13 crystals of space group I-42m with their band gaps, calculated with HSE06@PBE in GPAW. Crystal structures relaxed with PBEsol before these calculations. The mean atomic mass is not calculated but taken from the formula.

```
crystal     band gap (eV)  mean atomic mass (u)
Cs2HgSnTe4            1.3                136.94
Rb2HgSnTe4            1.2                125.08
K2HgSnTe4             1.0                113.49
ZrHf3Se8              1.5                104.87
Al3GaSb4              1.4                 79.71
Hf3SnS8               2.0                 75.89
SrHf2PbO6             4.7                 74.78
CsLaSn2O6             2.5                 60.52
NaLaSn2O6             3.7                 49.53
GeSn3O8               2.6                 46.40
LaYGa2O6              5.5                 46.33
BaZrAl2O6             4.8                 37.85
K6ZnCdH10             4.7                 23.47
```

Mostly, a crystal with a higher mean atomic mass has a smaller band gap. SrHf2PbO6 and GeSn3O8 go against this. SrHf2PbO6 has the higher mean atomic mass (74.78 u against 46.40 u) but a larger band gap (4.7 eV against 2.6 eV).